The following maximum zone-centre phonon frequency without LO shift and volume per atom of 15 crystals of two elements come from calculations I ran in MACE with MACE-MPA-0. I did not calculate the mean atomic mass. It follows from the chemical formula.

```
crystal           mean atomic mass (u)  max. phonon at Γ, no LO shift (cm⁻¹)  volume per atom (Å³)
NiW2 (fluorite)                    142                                   177                 15.78
Cd2Bi (P6_3/mmc)                   145                                   100                 27.09
Ag2Bi (P6/mmm)                     142                                   132                 23.17
SiGe (P2_1/m)                       50                                   411                 21.73
BAs (wurtzite)                      43                                   578                 14.06
MgBe3 (P-6m2)                       13                                   579                 11.26
FeCo7 (Cmm2)                        59                                   233                 11.03
InCo2 (C2/m)                        78                                   188                 14.25
HfCo (CsCl type)                   119                                   132                 15.60
TmP (rock salt)                    100                                   234                 21.73
Si7Ge (P-43m)                       34                                   411                 20.76
IrSi (Pnma)                        110                                   442                 14.40
SrO2 (I4/mmm)                       40                                   876                 14.76
CoAg (P4/nmm)                       83                                   216                 14.68
YRh (CsCl type)                     96                                   139                 20.35
```

Where the mean atomic mass is higher, the maximum zone-centre phonon frequency without LO shift tends to be lower. The tendency does not hold for IrSi and FeCo7. Although IrSi has the higher mean atomic mass, 110 u compared with 59 u, its maximum zone-centre phonon frequency without LO shift of 442 cm⁻¹ is higher than the 233 cm⁻¹ of FeCo7. SrO2 has the highest maximum zone-centre phonon frequency without LO shift in the table, at 876 cm⁻¹, and Cd2Bi the lowest, at 100 cm⁻¹.